# Crystals of three elements, calculated band gaps

For 8 crystals of three elements, the table gives the band gaps, as calculated with PBE in FLEUR. Structures: relaxed with PBEsol before these calculations. The column of mean atomic mass is derived from the formula alone.

```
crystal                    mean atomic mass (u)  band gap (eV)
HoY3N4 (Pm-3m)                               61          0.000
Ni4SiGe (C2/m)                               56          0.000
AlInP2 (R3m)                                 51          1.388
CsMgF3 (cubic perovskite)                    43          7.046
ScAlO3 (R3m)                                 24          4.114
KBiO3 (cubic perovskite)                     59          0.000
Ta2WN3 (P-6m2)                               98          0.000
Al2GaSb3 (I-4m2)                             81          0.743
```

In most cases, the crystal with the higher mean atomic mass has the smaller band gap. Al2GaSb3 and Ni4SiGe go against this. Al2GaSb3 has the higher mean atomic mass (81 u against 56 u), yet its band gap is larger: 0.743 eV against 0.000 eV.